UPET calculations with PET-MAD-S 1.6 supplied the bulk modulus, elastic constant C44 and mean nearest-neighbour distance of the 15 elemental crystals tabulated below.

```
crystal	bulk modulus (GPa)	C44 (GPa)	mean nearest-neighbour distance (Å)
Pb (hcp)	42	2.6	3.5059
Lu (fcc)	44	25.2	3.4190
Li (R-3m)	13	5.2	3.0928
Ag (P6_3/mmc)	84	25.9	2.9085
Ag (hcp)	82	24.4	2.9025
Sn (diamond)	38	25.5	2.8496
Te (P3_221)	18	22.9	2.8311
Al (I4/mmm)	84	36.9	2.8237
Pd (hcp)	169	34.9	2.7538
Rh (fcc)	238	176.7	2.6892
Ru (fcc)	255	210.7	2.6787
Ge (diamond)	60	44.0	2.4631
Si (diamond)	87	69.0	2.3577
Si (R-3)	81	62.3	2.3546
C (P6_3/mmc)	401	438.5	1.5377
```

Of the crystals listed, Pb has the largest mean nearest-neighbour distance, 3.5059 Å, and C the smallest, 1.5377 Å. A larger mean nearest-neighbour distance goes, on the whole, with a lower elastic constant C44. Compared with Te, Ag (P6_3/mmc) has a larger mean nearest-neighbour distance, 2.9085 Å against 2.8311 Å. Even so, its elastic constant C44 of 25.9 GPa is higher than that of Te, 22.9 GPa.